Calculated values: band gaps of crystals that contain fluorine

The table below lists the band gaps of 16 crystals that contain fluorine, calculated with PBE in FLEUR. The crystal structures were relaxed beforehand with PBEsol. Values of the mean atomic mass come from the chemical formula alone and are not outputs of the calculations.

| crystal | band gap (eV) | mean atomic mass (u) |
|---|---|---|
| MgF2 (Pbcn) | 7.3 | 20.77 |
| NaMgF3 (Pnma) | 7.0 | 20.86 |
| Na2LiScF6 (Fm-3m) | 6.2 | 21.19 |
| RbKMg2F6 (P4/mmm) | 7.3 | 28.72 |
| KFeF3 (cubic perovskite) | 0.0 | 30.39 |
| CaClF (P4/nmm) | 5.7 | 31.51 |
| BaCa2F6 (P-3m1) | 6.9 | 36.83 |
| LiAgF2 (P6_3/mmc) | 1.7 | 38.20 |
| Rb2KGaF6 (Fm-3m) | 6.1 | 39.37 |
| Na2YSe2F (Cmmm) | 1.3 | 51.97 |
| K3TeF (Pm-3m) | 2.6 | 52.78 |
| Ba2SrF6 (P-3m1) | 6.9 | 52.92 |
| BaPbF6 (R-3m) | 3.1 | 57.31 |
| AgF (rock salt) | 0.0 | 63.43 |
| In2AgF3 (P-3m1) | 0.4 | 65.75 |
| Ag2F (CdI2 type) | 0.0 | 78.25 |

Taken as a group, the 4 crystals that contain silver average 0.5 eV in band gap. The others average 5.0 eV. There is a general tendency for the mean atomic mass to be lower when the band gap is larger. The tendency does not hold for Ba2SrF6 and KFeF3: Ba2SrF6 has the larger band gap of the two, 6.9 eV against 0.0 eV, but its mean atomic mass, 52.92 u, is higher than that of KFeF3, 30.39 u.